## Outward shift of the neighbours, defect formation energy and maximum shift of a host atom for a set of point defects in crystals that contain germanium

We report the outward shift of the neighbours, defect formation energy and maximum shift of a host atom of 11 point defects in crystals that contain germanium, calculated at the MACE-MPA-0 level with MACE 0.3.16.

```
crystal     crystal structure                                               defect  mean outward shift of neighbours (Å)  defect formation energy (eV)  max. shift of a host atom (Å)
SiGe                       Cm    Ge-on-Si antisite (site 4 of 5), cell of 30 atoms                                   0.0                          0.05                           0.04
SiGeSn2O8                Pmmm    Ge-on-Sn antisite (site 2 of 2), cell of 24 atoms                                  -0.1                          0.30                           0.12
CaGa2GeTe              P6_3mc                  Ga-on-Te antisite, cell of 30 atoms                                  -0.4                          1.11                           0.36
MnAlGe                 P4/nmm                         Al vacancy, cell of 23 atoms                                   0.0                          1.72                           0.13
SiGe3                    P3m1           Ge vacancy (site 3 of 6), cell of 31 atoms                                  -0.3                          1.88                           0.39
Si5Ge2                    R3m          Si vacancy (site 3 of 10), cell of 41 atoms                                  -0.5                          2.57                           1.98
Ge5C                    P-62m     C-on-Ge antisite (next to 1 C), cell of 36 atoms                                  -0.4                          2.61                           0.38
Si3Ge2SnN8                 Pm            N vacancy (site 6 of 8), cell of 27 atoms                                   0.1                          2.62                           0.48
SiGe2SnO8                Cmm2  O vacancy (next to 2 Ge and 1 Si), cell of 23 atoms                                   0.1                          4.29                           0.38
Si2GeSnO8                Imm2            O vacancy (site 3 of 4), cell of 35 atoms                                   0.2                          4.77                           0.37
Si3Ge3N8                   Cc           Ge vacancy (site 1 of 3), cell of 27 atoms                                   0.3                          6.42                           1.00
```

As a general tendency, the maximum shift of a host atom is larger in crystals whose defect formation energy is higher. Compare the O vacancy in Si2GeSnO8 and the Si vacancy in Si5Ge2: the defect formation energy is higher for the O vacancy in Si2GeSnO8 (4.77 eV against 2.57 eV), while the maximum shift of a host atom of the O vacancy in Si2GeSnO8 is smaller (0.37 Å against 1.98 Å). In this set, the maximum shift of a host atom spans 0.04 Å (the Ge-on-Si antisite in SiGe) to 1.98 Å (the Si vacancy in Si5Ge2). The defect formation energy hardly separates the Si vacancy in Si5Ge2 (2.57 eV) from the C-on-Ge antisite in Ge5C (2.61 eV), whereas the maximum shift of a host atom does (1.98 Å versus 0.38 Å). The defects carry no charge, and their energies are taken relative to the pure elements as the source and sink of atoms.